Calculated minimum direct gaps of crystals of two elements

Here we give the minimum direct gaps of 8 crystals of two elements. The values come from DD-RSH-CAM calculations in the unnamed code. The crystal structures were relaxed beforehand with HSE06+D3. The mean atomic mass is not a calculated result. It follows from the formula.

<table>
<tr><th>crystal</th><th>structure</th><th>mean atomic mass (u)</th><th>minimum direct gap (eV)</th></tr>
<tr><td>Se2C</td><td>rutile</td><td>57</td><td>4.54</td></tr>
<tr><td>WS2</td><td>R3m</td><td>83</td><td>2.49</td></tr>
<tr><td>MoSe2</td><td>P6_3/mmc</td><td>85</td><td>1.91</td></tr>
<tr><td>Te2C</td><td>Pnma</td><td>89</td><td>2.26</td></tr>
<tr><td>CS2</td><td>Pnma</td><td>25</td><td>6.10</td></tr>
<tr><td>InSe</td><td>P-6m2</td><td>97</td><td>1.50</td></tr>
<tr><td>InSe</td><td>R3m</td><td>97</td><td>1.50</td></tr>
<tr><td>Se2C</td><td>Pnma</td><td>57</td><td>4.65</td></tr>
</table>

- In most cases, a crystal with a larger minimum direct gap has a lower mean atomic mass. This is a tendency, not a law.
- Compare Te2C and MoSe2: minimum direct gap 2.26 eV and 1.91 eV, mean atomic mass 89 u and 85 u. Here the crystal with the larger minimum direct gap has the higher mean atomic mass, against the trend.
- Split the table in two. The 4 crystals that contain carbon have a mean minimum direct gap of 4.39 eV. The remaining ones average 1.85 eV.